Calculations with SevenNet-0 in SevenNet 0.13.0 were performed for 6 indium vacancies in crystals that contain oxygen, and the resulting maximum shift of a host atom, outward shift of the neighbours and defect formation energy are collected in the table below.

```
crystal  crystal structure                                                                 defect  max. shift of a host atom (Å)  mean outward shift of neighbours (Å)  defect formation energy (eV)
LiInO                 Cmmm  In vacancy, −0.8% biaxial strain in the (110) plane, cell of 23 atoms                            0.9                                   0.4                           0.2
GaInO3            P6_3/mmc                                           In vacancy, cell of 29 atoms                            0.3                                   0.3                           7.9
In2O3                 Ia-3                             In vacancy (site 1 of 2), cell of 39 atoms                            0.2                                   0.2                           7.8
ScIn3O6                 R3                             In vacancy (site 1 of 3), cell of 29 atoms                            0.3                                   0.2                           7.9
AlInO3                 R32                                           In vacancy, cell of 39 atoms                            0.5                                   0.1                           6.6
InBO3                 R-3c                                           In vacancy, cell of 39 atoms                            0.2                                   0.1                           8.9
```

A larger maximum shift of a host atom tends to go with a lower defect formation energy in this table. The In vacancy in GaInO3 and the In vacancy in In2O3 run against this tendency. Although the In vacancy in GaInO3 has the larger maximum shift of a host atom (0.3 Å, compared with 0.2 Å for the In vacancy in In2O3), its defect formation energy of 7.9 eV is higher than the 7.8 eV of the In vacancy in In2O3.

Defect energies are for neutral defects, with atoms exchanged with the pure elements.